Below are density and mean nearest-neighbour distance of 11 crystals that contain lead. None of the values is measured. They were computed in the unnamed code with PBE. The formula determines the mean atomic mass. No calculation was involved.

```
crystal             structure  mean atomic mass (u)  density (g/cm³)  mean nearest-neighbour distance (Å)
Na2MgPb              P6_3/mmc                  69.4             3.91                               3.1761
CsPbI3       cubic perovskite                 144.2             4.58                               3.4628
Na8MgIn3Pb4             P-6m2                  86.3             4.73                               3.2121
PbZrO3                   I4/m                  69.3             6.38                               2.0392
Pb2SO5                   C2/m                  65.8             6.57                               1.8105
Ba2NbPbO6                Amm2                  67.1             6.58                               2.1399
SnPbTe2                P4/mmm                 145.3             7.05                               3.2461
Li2Ta2PbO7             I4/mmm                  57.9             7.84                               2.0548
Ti2CdPb                P4/mmm                 103.8             8.73                               3.0301
Au4GePbP4                Amm2                 119.2             9.43                               2.3801
Y2InPb5                I4/mmm                 166.1             9.61                               3.4202
```

The mean nearest-neighbour distance and the mean atomic mass tend to rise together. Crystals with a larger mean nearest-neighbour distance mostly have a higher mean atomic mass. Not every pair fits. For Na2MgPb, the mean nearest-neighbour distance is 3.1761 Å, larger than the 2.3801 Å of Au4GePbP4. Its mean atomic mass of 69.4 u is lower than the 119.2 u of Au4GePbP4. Compare Na8MgIn3Pb4 and SnPbTe2. Their mean nearest-neighbour distances are 3.2121 Å and 3.2461 Å, nearly equal. Their mean atomic masses are 86.3 u and 145.3 u, clearly apart. CsPbI3 has the largest mean nearest-neighbour distance in the table: 3.4628 Å. Pb2SO5 has the smallest: 1.8105 Å.